# Worked example: change in volume per atom, distance to the site's neighbours and substitution energy of point defects in crystals that contain silicon

This table gives calculated values of change in volume per atom, distance to the site's neighbours and substitution energy for 17 point defects in crystals that contain silicon. The calculations were done with SevenNet-0 in SevenNet 0.13.0.

```
crystal	crystal structure	defect	change in volume (%)	mean distance to neighbours (Å)	substitution energy (eV)
SiPbO3	cubic perovskite	N-doped, cell of 40 atoms	-0.4	1.958	3.82
Si2N2O	Cmc2_1	Cl-doped, cell of 30 atoms	2.8	2.195	3.80
ZrHfSi2O8	I-4m2	Ge-doped, cell of 48 atoms	1.0	1.751	3.70
Ge2SiN4	R3m	Ga-doped, cell of 28 atoms	2.4	1.957	1.82
SiC	I-4m2	B-doped, +1% biaxial strain in the (001) plane, cell of 32 atoms	1.1	2.017	1.52
TiSi2Ge3N8	Pm	S-doped, cell of 42 atoms	2.4	2.208	1.40
PdPtSi	half-Heusler	Ag-doped, cell of 24 atoms	0.9	2.553	1.38
Si3C2	R-3m	B-doped, cell of 40 atoms	0.8	2.013	0.77
SiGe	zinc blende	Sb-doped, cell of 32 atoms	1.7	2.624	0.32
YTaBe2Si2	P-3m1	La-doped, cell of 24 atoms	2.1	3.023	0.24
YRu2Si2	I4/mmm	Ce-doped, cell of 25 atoms	0.4	3.242	0.14
BaPdSiGe2	I4mm	In-doped, cell of 25 atoms	1.7	2.800	0.14
Co3NiSi8	I4/mmm	Fe-doped, cell of 48 atoms	0.0	2.351	-0.03
CaSi2	R-3m	Sc-doped, cell of 24 atoms	-2.4	2.906	-0.05
Nb3Si	Pm-3n	Hf-doped, cell of 32 atoms	0.4	3.011	-0.09
FeCo2Si	Heusler	Rh-doped, cell of 32 atoms	1.4	2.516	-0.17
Si2GeSn	P-4m2	As-doped, cell of 32 atoms	-1.3	2.435	-0.35
```

The highest substitution energy in this table is that of N-doped SiPbO3, 3.82 eV, while the lowest is that of As-doped Si2GeSn, -0.35 eV. The substitution energy and the distance to the site's neighbours tend to move in opposite directions in this table, although not without exception.

Not every pair follows this. The distance to the site's neighbours of La-doped YTaBe2Si2 (3.023 Å) is larger than that of As-doped Si2GeSn (2.435 Å), even though La-doped YTaBe2Si2 has a higher substitution energy, 0.24 eV against -0.35 eV. The same thing happens with Ce-doped YRu2Si2 and Rh-doped FeCo2Si. Although Ce-doped YRu2Si2 has a higher substitution energy than Rh-doped FeCo2Si (0.14 eV versus -0.17 eV), its distance to the site's neighbours is larger (3.242 Å versus 2.516 Å). Each defect is neutral, and its energy is given for atoms exchanged with the pure elements.